Maximum atomic spin moment and maximum gap near the Fermi level of point defects in crystals that contain fluorine from calculation

Below are 8 point defects in crystals that contain fluorine. For each one, VASP calculations at the PBE0 level give the maximum atomic spin moment and maximum gap near the Fermi level shown. A separate r2SCAN relaxation fixed the crystal structures before this step.

| crystal | crystal structure | defect | max. spin moment of an atom (μB) | max. gap near the Fermi level (eV) |
|---|---|---|---|---|
| BaZnAsF | P4/nmm | Zn vacancy, cell of 31 atoms | 0.0 | 1.182 |
| BaAlBO3F2 | P-62c | 16.7% La | 0.6 | 7.411 |
| MnF2 | P4_2/mnm | F vacancy, cell of 23 atoms | 4.7 | 2.185 |
| NaZr2CoF11 | C2/m | 9.09% O | 3.3 | 2.850 |
| MnNiF6 | R-3 | Ti-doped, cell of 32 atoms | 2.9 | 4.249 |
| Cs2PtCl3F3 | Fmm2 | Cl vacancy (site 2 of 2), cell of 35 atoms | 0.6 | 3.805 |
| CrF3 | R-3c | Zn-doped, cell of 32 atoms | 2.9 | 3.717 |
| KMgF3 | cubic perovskite | 25% Cu | 0.8 | 5.318 |

Knowing the maximum gap near the Fermi level of a crystal here tells you little about its maximum atomic spin moment. The maximum atomic spin moment is largest for the F vacancy in MnF2, at 4.7 μB, and smallest for the Zn vacancy in BaZnAsF, at 0.0 μB.